Point defects in crystals that contain indium compared by outward shift of the neighbours, maximum shift of a host atom and defect formation energy

The outward shift of the neighbours, maximum shift of a host atom and defect formation energy shown here were calculated for 8 point defects in crystals that contain indium with SIESTA 5.4.2 at the PBEsol level.

```
crystal    crystal structure                                                                        defect  mean outward shift of neighbours (Å)  max. shift of a host atom (Å)  defect formation energy (eV)
In5SbP4                  I-4                                    In vacancy (next to 4 P), cell of 29 atoms                                -0.261                          0.263                          4.07
ScInAu2O4              P-3m1                           O vacancy (next to 1 Au and 3 Sc), cell of 31 atoms                                -0.180                          0.791                          4.05
In2Ni3S2                R-3m                                    In vacancy (8-fold site), cell of 27 atoms                                 0.024                          0.049                          1.79
LiInO                 P4/mmm  In-on-Li antisite, −1.5% biaxial strain in the (001) plane, cell of 24 atoms                                 0.047                          0.075                          1.48
Mg5In                  P-62m                         Mg vacancy (next to 2 In and 10 Mg), cell of 35 atoms                                -0.037                          0.077                          0.72
Zr3AlIn2              P4/mmm                   Al-on-Zr antisite (next to 8 In and 4 Zr), cell of 24 atoms                                -0.005                          0.033                          0.52
GaIn2As2N               P3m1                             N-on-As antisite (next to 4 In), cell of 24 atoms                                -0.320                          0.341                          0.25
InBr                    Cmcm                                                  In vacancy, cell of 23 atoms                                -0.004                          0.102                         -0.94
```

- The maximum shift of a host atom ranges from 0.033 Å for the Al-on-Zr antisite in Zr3AlIn2 to 0.791 Å for the O vacancy in ScInAu2O4.
- Most crystals with a larger maximum shift of a host atom have a smaller outward shift of the neighbours, with some exceptions.
- The In-on-Li antisite in LiInO and the Al-on-Zr antisite in Zr3AlIn2 go against this. The In-on-Li antisite in LiInO has the larger maximum shift of a host atom (0.075 Å against 0.033 Å), yet its outward shift of the neighbours, 0.047 Å, is larger than that of the Al-on-Zr antisite in Zr3AlIn2, -0.005 Å.

The energies refer to neutral defects and to atoms taken from or returned to the pure elements.